### The formation energies of crystals of space group R3m that contain tin

This table gives calculated formation energies for 18 crystals of space group R3m that contain tin. The method is PBEsol, and the program is SIESTA. Mean atomic masses are given by the formula of each crystal and are not results of the calculations.

```json
[
  {"crystal": "Cd2SnPb2Te5", "mean atomic mass (u)": 139.6, "formation energy (eV/atom)": -0.32},
  {"crystal": "PdSnSb2", "mean atomic mass (u)": 117.2, "formation energy (eV/atom)": 0.06},
  {"crystal": "Cd2SnPb2Se5", "mean atomic mass (u)": 115.3, "formation energy (eV/atom)": -0.54},
  {"crystal": "Cu2Ag3AuSn2", "mean atomic mass (u)": 110.6, "formation energy (eV/atom)": 0.05},
  {"crystal": "Ag3Pd3Sn2", "mean atomic mass (u)": 110.0, "formation energy (eV/atom)": -0.29},
  {"crystal": "Cu2Ag3PdSn2", "mean atomic mass (u)": 99.3, "formation energy (eV/atom)": 0.00},
  {"crystal": "Ni4AgAuSn2", "mean atomic mass (u)": 97.1, "formation energy (eV/atom)": 0.09},
  {"crystal": "Cd2SnPb2S5", "mean atomic mass (u)": 91.8, "formation energy (eV/atom)": -0.61},
  {"crystal": "SiGeSn2", "mean atomic mass (u)": 84.5, "formation energy (eV/atom)": 0.17},
  {"crystal": "Ge3Sn", "mean atomic mass (u)": 84.1, "formation energy (eV/atom)": 0.04},
  {"crystal": "CoNi4AgSn2", "mean atomic mass (u)": 79.9, "formation energy (eV/atom)": 0.07},
  {"crystal": "Co3Sn2IN", "mean atomic mass (u)": 79.3, "formation energy (eV/atom)": 0.05},
  {"crystal": "Mg4SnTeSe4", "mean atomic mass (u)": 65.9, "formation energy (eV/atom)": -1.05},
  {"crystal": "MgSnSeS", "mean atomic mass (u)": 63.5, "formation energy (eV/atom)": -0.91},
  {"crystal": "Zn3Sn2O5", "mean atomic mass (u)": 51.4, "formation energy (eV/atom)": -1.37},
  {"crystal": "Zn4SnO5", "mean atomic mass (u)": 46.0, "formation energy (eV/atom)": -1.40},
  {"crystal": "Si12GeSn", "mean atomic mass (u)": 37.7, "formation energy (eV/atom)": 0.06},
  {"crystal": "Si9Sn", "mean atomic mass (u)": 37.1, "formation energy (eV/atom)": 0.07}
]
```

The mean atomic mass does not follow the formation energy in any clear way within this set. The formation energy ranges from -1.40 eV/atom for Zn4SnO5 to 0.17 eV/atom for SiGeSn2.

Among the 3 crystals that contain selenium, the mean formation energy is -0.83 eV/atom. The other crystals give a mean of -0.22 eV/atom. Changing one element down its group gives the series Cd2SnPb2S5 -0.61 eV/atom, Cd2SnPb2Se5 -0.54 eV/atom, Cd2SnPb2Te5 -0.32 eV/atom, in which the formation energy rises at each step.